The table below gives change in volume per atom and distance to the site's neighbours for 15 point defects in crystals that contain arsenic, calculated with PET-MAD-S 1.6 using UPET 0.3.1.

```
crystal      crystal structure                      defect  change in volume (%)  mean distance to neighbours (Å)
AlGa3SbAsP2               Aem2  Be-doped, cell of 32 atoms                -1.795                             2.27
AlBAs2              I2_12_12_1  Se-doped, cell of 32 atoms                 0.332                             2.27
Cu3AsS4                 Pmn2_1  Se-doped, cell of 32 atoms                 1.062                             2.40
Ga3BiAs2                    Cm                    12.5% Ge                -0.302                             2.42
Al2Ga3As2P3                 Cm   S-doped, cell of 30 atoms                -0.732                             2.45
PdAs2                     Pa-3                     6.25% S                -0.517                             2.48
GaIn3As4                   R3m   P-doped, cell of 32 atoms                -0.667                             2.52
TaAs                    I4_1md   W-doped, cell of 36 atoms                -0.413                             2.59
Ga5As4P                    R3m                    6.25% Bi                 1.781                             2.62
NbAs                    I4_1md  Ta-doped, cell of 36 atoms                -0.049                             2.62
AlGaIn2As4                Pmm2  Sn-doped, cell of 32 atoms                 1.713                             2.63
MgCdSi2As4                 I-4  Te-doped, cell of 40 atoms                 1.491                             2.74
AlInSbAs                   R3m  Pb-doped, cell of 28 atoms                 1.166                             2.81
In2CuAsSe2               I-4m2  Br-doped, cell of 30 atoms                 1.642                             2.89
SrAg4SbAs                  R3m  Te-doped, cell of 28 atoms                 1.913                             2.94
```

As a rule, the distance to the site's neighbours is larger where the change in volume per atom is larger. This is a tendency, not a strict law. Compare Se-doped AlBAs2 with P-doped GaIn3As4. Although Se-doped AlBAs2 has the larger change in volume per atom (0.332 %, against -0.667 %), its distance to the site's neighbours of 2.27 Å is smaller than the 2.52 Å of P-doped GaIn3As4. If you separate the 4 crystals that contain indium from the others, their mean distance to the site's neighbours is 2.71 Å, against 2.53 Å for the remainder.